# On the volume per atom and minimum direct gap of crystals of four elements

For 12 crystals of four elements, the volume per atom and minimum direct gap were computed with GPAW 26.7.0 using PBEsol. The values are collected in the table below.

```
crystal             volume per atom (Å³)  minimum direct gap (eV)
ZnAl4CdO8 (F-43m)                  10.08                      3.2
HfCdB2O6 (R-3)                     10.80                      4.5
HfZn2SnO6 (R3)                     11.38                      2.7
NaLiTa2O6 (R3)                     11.38                      3.3
ZnCu2SiS4 (I-4)                    17.68                      1.6
AlGaBAs3 (P3m1)                    19.82                      0.2
AlCuAsCl (R3m)                     21.27                      1.0
BaCaMg4Sb4 (P2/m)                  29.73                      0.8
MgZnHgTe3 (Imm2)                   31.78                      0.7
Cs2HfI3Cl3 (R3m)                   38.29                      2.5
CsKSn2Br6 (P4/mmm)                 38.33                      0.2
K2AgBiI6 (Fm-3m)                   42.08                      1.5
```

Where the volume per atom is larger, the minimum direct gap is usually smaller. Counter to this trend, the volume per atom of K2AgBiI6 (42.08 Å³) is larger than that of AlGaBAs3 (19.82 Å³), and yet the minimum direct gap of K2AgBiI6 (1.5 eV) is larger than that of AlGaBAs3 (0.2 eV). A mean minimum direct gap of 3.4 eV holds for the 4 crystals that contain oxygen, and one of 1.1 eV for all other entries.